Using VASP with optB86b-vdW, we obtained the minimum direct gap and electron affinity of 8 sheets that contain selenium, listed in the table below.

```
crystal                       form  minimum direct gap (eV)  electron affinity (eV)
GeSe                  single layer                     1.08                     3.5
SnSe                      3 layers                     0.90                     3.8
WSe2                      2 layers                     1.58                     3.9
WMoSe4                single layer                     1.51                     3.9
InSe       turned 180°, Se over Se                     1.20                     4.8
BiSbTeSe2             single layer                     1.22                     4.9
InBiTeSe2             single layer                     0.42                     5.0
Sc2Te2Se              single layer                     0.94                     5.1
```

In these data, the minimum direct gap does not follow the electron affinity in any clear way.